Computed formation energy and net spin moment per atom for crystals that contain chromium

For 11 crystals that contain chromium, the formation energy and net spin moment per atom given below were calculated at the PBEsol level using Quantum ESPRESSO. The mean atomic mass column follows from the formulas and is not an outcome of the calculations. Calculations of this kind do not establish whether all of these crystals can be made, and some of them exist only on paper.

<table>
<tr><th>crystal</th><th>structure</th><th>mean atomic mass (u)</th><th>formation energy (eV/atom)</th><th>net moment per atom (μB)</th></tr>
<tr><td>CrRh2O4</td><td>spinel</td><td>45.97</td><td>-0.871</td><td>0.000</td></tr>
<tr><td>Zr2Ta3CrN6</td><td>P3m1</td><td>71.78</td><td>-1.165</td><td>0.204</td></tr>
<tr><td>MgCr4CdSe8</td><td>F-43m</td><td>69.75</td><td>-0.593</td><td>0.857</td></tr>
<tr><td>TiCrO3</td><td>R3c</td><td>29.57</td><td>-2.525</td><td>0.400</td></tr>
<tr><td>CrW2S6O3</td><td>Cmmm</td><td>55.00</td><td>-0.735</td><td>0.207</td></tr>
<tr><td>CrAuS2</td><td>R-3m</td><td>78.27</td><td>-0.506</td><td>0.000</td></tr>
<tr><td>ZrNbCrN3</td><td>Imm2</td><td>46.36</td><td>-1.207</td><td>0.345</td></tr>
<tr><td>V3CrO8</td><td>Cmmm</td><td>27.73</td><td>-2.352</td><td>0.414</td></tr>
<tr><td>ZrCrN2</td><td>P-3m1</td><td>42.81</td><td>-1.020</td><td>0.586</td></tr>
<tr><td>CrCoBr4</td><td>Cmmm</td><td>71.76</td><td>-0.558</td><td>0.167</td></tr>
<tr><td>LaCrSi</td><td>P4/nmm</td><td>73.00</td><td>-0.346</td><td>0.855</td></tr>
</table>

As a rule, though not without exception, the crystals with a higher mean atomic mass also show a higher formation energy. The tendency does not hold for Zr2Ta3CrN6 and CrW2S6O3. Although Zr2Ta3CrN6 has a higher mean atomic mass (71.78 u, against 55.00 u for CrW2S6O3), its formation energy of -1.165 eV/atom is lower than the -0.735 eV/atom of CrW2S6O3.